Each row is one of 9 films that contain cobalt. The columns give the work function and surface energy. These are calculated values, obtained with PBE in GPAW 26.7.0.

```
crystal         crystal structure   film  work function (eV)  surface energy (J/m²)
Co2PBr(11-20)               P-6m2  4.9 Å                 5.2                    0.5
CoCuSi4(11-20)               R-3m  7.8 Å                 4.6                    1.1
Co2NiSi6(100)              I4/mmm  3.8 Å                 4.7                    1.5
CoSi(001)                   P2_13  4.4 Å                 4.6                    1.9
CoCu(11-20)               WC type  3.7 Å                 4.5                    1.9
AlCoCu(100)                  I4mm  7.2 Å                 4.3                    2.1
CoNiCuMo(100)               I-4m2  5.4 Å                 4.6                    2.5
VCoSi(110)           half-Heusler  7.7 Å                 4.4                    2.7
CoNiSi2(010)               Pmc2_1  5.8 Å                 4.3                    2.9
```

The highest surface energy belongs to CoNiSi2(010) (2.9 J/m²). The lowest surface energy belongs to Co2PBr(11-20) (0.5 J/m²). Crystals with a larger work function mostly have a lower surface energy. There are exceptions. CoNiCuMo(100) is an exception. Its work function is larger than that of CoCu(11-20) (4.6 eV against 4.5 eV). Yet its surface energy is higher: 2.5 J/m² against 1.9 J/m².